In this example, Quantum ESPRESSO 7.5 and PBE were used to calculate the substitution energy and distance to the site's neighbours for 9 antimony-doped crystals, and the results are collected in the table below.

| crystal | crystal structure | defect | substitution energy (eV) | mean distance to neighbours (Å) |
|---|---|---|---|---|
| RhO2 | P4_2/mnm | Sb-doped, cell of 24 atoms | -1.524 | 2.0046 |
| Ge3N4 | P6_3/m | Sb-doped, cell of 28 atoms | 3.410 | 2.0520 |
| TaNb2N3 | P-6m2 | Sb-doped, cell of 24 atoms | 5.664 | 2.3921 |
| Zn4TeS3 | P-43m | Sb-doped, cell of 32 atoms | 1.952 | 2.5486 |
| SiGe2 | P3m1 | Sb-doped, cell of 24 atoms | 0.843 | 2.6412 |
| GeSe2 | – | Sb-doped, sheet, cell of 36 atoms | -0.067 | 2.7104 |
| Cd2TeSe | P3m1 | Sb-doped, cell of 36 atoms | 1.532 | 2.7825 |
| MgCdTe2 | P3m1 | Sb-doped, cell of 36 atoms | 2.154 | 2.8001 |
| PbS | rock salt | Sb-doped, cell of 32 atoms | 2.070 | 2.9154 |

Among these crystals, Sb-doped TaNb2N3 has the highest substitution energy (5.664 eV). The lowest value, -1.524 eV, is found for Sb-doped RhO2. It is worth checking whether substitution energy and distance to the site's neighbours are related. For these crystals, no clear link can be seen.

Here every defect is neutral, and the energies assume that atoms are exchanged with the pure elements.